The table lists the calculated lattice parameter c and density of 14 crystals of the NiAs type, obtained with SevenNet-l3i5 in SevenNet.

\begin{tabular}{lrr}
\hline
crystal & c (Å) & density (g/cm³) \\
\hline
AuSn & 5.82 & 10.976 \\
ZnSe & 6.24 & 6.181 \\
PdTe & 5.75 & 8.789 \\
NiSi & 4.85 & 5.707 \\
CrSb & 5.83 & 7.042 \\
IrPb & 5.67 & 15.272 \\
MnS & 5.73 & 4.299 \\
MgTe & 6.92 & 4.715 \\
TiSe & 6.83 & 6.102 \\
PdSe & 5.86 & 8.115 \\
SiC & 4.81 & 3.897 \\
CuSn & 5.06 & 7.842 \\
ZnS & 5.92 & 4.816 \\
NiS & 5.20 & 5.664 \\
\hline
\end{tabular}

Here density gives no clear indication of lattice parameter c. The lattice parameter c ranges from 4.81 Å for SiC to 6.92 Å for MgTe.